Crystals that contain palladium: maximum atomic spin moment, volume per atom and degree of spin polarisation near the Fermi level

The table below gives the maximum atomic spin moment, volume per atom and degree of spin polarisation near the Fermi level of 9 crystals that contain palladium. I calculated all values with PBEsol in VASP.

```json
[
  {"crystal": "Ti2MnAl2FePd2", "structure": "P-4m2", "max. spin moment of an atom (μB)": 0.98, "volume per atom (Å³)": 13.4, "degree of spin polarisation (%)": 26},
  {"crystal": "Co2Pd3Pt2Si", "structure": "Pm", "max. spin moment of an atom (μB)": 1.82, "volume per atom (Å³)": 13.5, "degree of spin polarisation (%)": 57},
  {"crystal": "Co3PdPt2", "structure": "P3m1", "max. spin moment of an atom (μB)": 1.93, "volume per atom (Å³)": 13.0, "degree of spin polarisation (%)": 60},
  {"crystal": "FeNi2Pd2Pt", "structure": "C2", "max. spin moment of an atom (μB)": 3.07, "volume per atom (Å³)": 13.0, "degree of spin polarisation (%)": 60},
  {"crystal": "FeNi2Pd", "structure": "Pmm2", "max. spin moment of an atom (μB)": 3.04, "volume per atom (Å³)": 11.8, "degree of spin polarisation (%)": 63},
  {"crystal": "NiAuPd2", "structure": "P3m1", "max. spin moment of an atom (μB)": 0.76, "volume per atom (Å³)": 14.3, "degree of spin polarisation (%)": 63},
  {"crystal": "Fe2Co3Pd3", "structure": "R-3m", "max. spin moment of an atom (μB)": 2.87, "volume per atom (Å³)": 12.5, "degree of spin polarisation (%)": 71},
  {"crystal": "Co2NiPd", "structure": "Pmmm", "max. spin moment of an atom (μB)": 1.76, "volume per atom (Å³)": 11.6, "degree of spin polarisation (%)": 76},
  {"crystal": "Ni5Pd", "structure": "P2/m", "max. spin moment of an atom (μB)": 0.69, "volume per atom (Å³)": 11.2, "degree of spin polarisation (%)": 79}
]
```

Of the crystals in the table, NiAuPd2 has the largest volume per atom (14.3 Å³) and Ni5Pd the smallest (11.2 Å³). The table shows a general trend of smaller volumes per atom in crystals with higher degrees of spin polarisation near the Fermi level. Compared with Ti2MnAl2FePd2, NiAuPd2 has a higher degree of spin polarisation near the Fermi level, 63 % against 26 %. Its volume per atom, however, is larger: 14.3 Å³ for NiAuPd2 and 13.4 Å³ for Ti2MnAl2FePd2.